We calculated the electron affinity and mean nearest-neighbour distance of 14 films with (11-20) faces with PBEsol in VASP. The results are collected in the table below.

\begin{tabular}{lrrrr}
\hline
crystal & crystal structure & film & electron affinity (eV) & mean nearest-neighbour distance (Å) \\
\hline
Mg3HgTe3S(11-20) & P3m1 & 6.7 Å & 3.608 & 2.6168 \\
AlGaIn3P5(11-20) & R3m & 6.1 Å & 4.829 & 2.4138 \\
Al2B3As5(11-20) & R3m & 7.2 Å & 4.560 & 2.1203 \\
MgPbSeS(11-20) & P-6m2 & 3.9 Å & 3.382 & 2.6129 \\
Ga5SbAs4(11-20) & R3m & 8.1 Å & 4.049 & 2.4600 \\
Mg5SeS4(11-20) & R3m & 8.1 Å & 3.280 & 2.4005 \\
SrCaO2(11-20) & P-6m2 & 3.4 Å & 1.051 & 2.2287 \\
AlGaO3(11-20) & R3m & 10.8 Å & 4.547 & 1.8494 \\
AlGa3InP5(11-20) & R3m & 3.9 Å & 3.796 & 2.3086 \\
Al2CO(11-20) & P-6m2 & 6.9 Å & 3.010 & 1.9251 \\
Zn5SeS4(11-20) & R3m & 3.8 Å & 3.169 & 2.2518 \\
BaTaSbO6(11-20) & P312 & 8.1 Å & 4.923 & 2.0087 \\
AlInCu2O4(11-20) & P-3m1 & 7.7 Å & 4.172 & 1.8725 \\
ZnGaPS(11-20) & R3m & 3.8 Å & 3.389 & 2.2631 \\
\hline
\end{tabular}

- Among these crystals, the mean nearest-neighbour distance ranges from 1.8494 Å for AlGaO3(11-20) to 2.6168 Å for Mg3HgTe3S(11-20).
- In this table, the mean nearest-neighbour distance and the electron affinity show no clear relation.
- For AlGaIn3P5(11-20) and Mg5SeS4(11-20), the mean nearest-neighbour distance is 2.4138 Å and 2.4005 Å, respectively, which is nearly the same. The electron affinity is 4.829 eV and 3.280 eV, which is clearly different.